The following table summarizes calculated density, bulk modulus and Poisson's ratio for 11 crystals that contain carbon. The calculations employed PET-OMat-S as implemented in UPET.

```
crystal             density (g/cm³)  bulk modulus (GPa)  Poisson's ratio
SiC (P6_3mc)                  3.173              212.85            0.163
Si6SnC (R3m)                  3.268               90.27            0.261
SiGe2Sn3C2 (Cmm2)             5.605               71.49            0.392
Cd3Ge3B2C2 (P-6m2)            6.254               83.65            0.383
CrC (rock salt)               6.309              285.53            0.241
VMoC2 (P3m1)                  7.179              324.18            0.262
Hf2Ti4CN (P-3m1)              7.863              124.01            0.335
Zr3HfC4 (Pm-3m)               8.035              224.22            0.213
HfWC (P3m1)                  14.659              219.41            0.296
TaWCN (P4/mmm)               15.107              325.83            0.336
Ta2W4CN5 (Cm)                15.378              356.65            0.278
```

Among the crystals considered, Ta2W4CN5 has the highest bulk modulus (356.65 GPa), while SiGe2Sn3C2 has the lowest (71.49 GPa). In general, the density is higher where the bulk modulus is higher, although the relation is not strict. A counterexample is given by SiC and Cd3Ge3B2C2. With a bulk modulus of 212.85 GPa, SiC exceeds Cd3Ge3B2C2 (83.65 GPa) in this respect, but its density, 3.173 g/cm³, is lower than the 6.254 g/cm³ found for Cd3Ge3B2C2. Similarly, VMoC2 and HfWC depart from the trend: although the bulk modulus of VMoC2 is higher (324.18 GPa compared with 219.41 GPa), its density is lower (7.179 g/cm³ versus 14.659 g/cm³). Crystals that contain tungsten, 3 in number, show a mean bulk modulus of 300.63 GPa, whereas the others show a mean of 177.03 GPa.